**Table of maximum gap near the Fermi level and change in volume per atom for antimony-doped crystals that contain carbon**

In this round I calculated maximum gap near the Fermi level and change in volume per atom for 14 antimony-doped crystals that contain carbon using VASP 6.6.1 with PBEsol, and I list the values here.

| crystal | crystal structure | defect | max. gap near the Fermi level (eV) | change in volume (%) |
|---|---|---|---|---|
| SiPbC2 | P-4m2 | Sb-doped, cell of 32 atoms | 0.95 | -0.483 |
| TiSi4C5 | R3m | Sb-doped, cell of 40 atoms | 1.46 | 2.285 |
| Si3SnC4 | P3m1 | Sb-doped, −1.5% biaxial strain in the (0001) plane, cell of 32 atoms | 0.72 | 0.296 |
| C | diamond | Sb-doped, +0.5% biaxial strain in the (111) plane, cell of 32 atoms | 3.00 | 4.670 |
| GeCS4 | I-4 | Sb-doped, cell of 30 atoms | 0.73 | 2.607 |
| SiSnC2 | P3m1 | Sb-doped, cell of 32 atoms | 0.47 | 2.448 |
| HfSiC2 | P3m1 | Sb-doped, cell of 32 atoms | 0.81 | 2.634 |
| SiC | Cm | Sb-doped, cell of 24 atoms | 0.37 | 3.387 |
| HfC | P6_3mc | Sb-doped, cell of 32 atoms | 0.44 | 8.996 |
| Si7SnC8 | Cm | Sb-doped, cell of 32 atoms | 1.46 | 2.864 |
| Sr2SiCN4 | C2/m | Sb-doped, cell of 32 atoms | 1.12 | 0.115 |
| Al2CS | R3m | Sb-doped, cell of 28 atoms | 0.98 | 3.470 |
| SnC | P3m1 | Sb-doped, cell of 30 atoms | 0.63 | 0.665 |
| Si5SnC6 | R3 | Sb-doped, cell of 48 atoms | 2.19 | 0.113 |

As far as these results go, there is no clear link between change in volume per atom and maximum gap near the Fermi level. I compared Sb-doped Sr2SiCN4 and Sb-doped Si5SnC6, whose change in volume per atom is almost the same at 0.115 % and 0.113 %. Their maximum gap near the Fermi level, however, is clearly different, 1.12 eV for the first and 2.19 eV for the second.